### Computed volumes per atom of crystals that contain antimony

Listed are 9 crystals that contain antimony with their volumes per atom, as calculated in GPAW 26.7.0 with PBEsol. The mean atomic mass came from the formula, not from the calculations.

```
crystal       structure  mean atomic mass (u)  volume per atom (Å³)
NaSbO3           P4/mbm                  38.5                  11.6
Al10Sb5As2P3         Pm                  56.1                  25.0
AlB3Sb2As2         Cmm2                  56.6                  18.1
YSnSbS4           I-4m2                  65.4                  24.3
GaBSbAs            Pmm2                  69.3                  20.3
Ga4BiSb3             Pm                 106.6                  29.3
GeSnSb2             R3m                 108.7                  31.1
Ba2Sr2BiSb         Imm2                 130.1                  39.9
PbSb             P4/mmm                 164.5                  30.3
```

A tendency showed between volume per atom and mean atomic mass: the two mostly rose together. The comparison of Al10Sb5As2P3 with GaBSbAs ran the other way. With 25.0 Å³ against 20.3 Å³, Al10Sb5As2P3 had the larger volume per atom, yet its mean atomic mass of 56.1 u was lower than the 69.3 u of GaBSbAs. The largest volume per atom was found for Ba2Sr2BiSb, at 39.9 Å³. The smallest volume per atom was that of NaSbO3, at 11.6 Å³.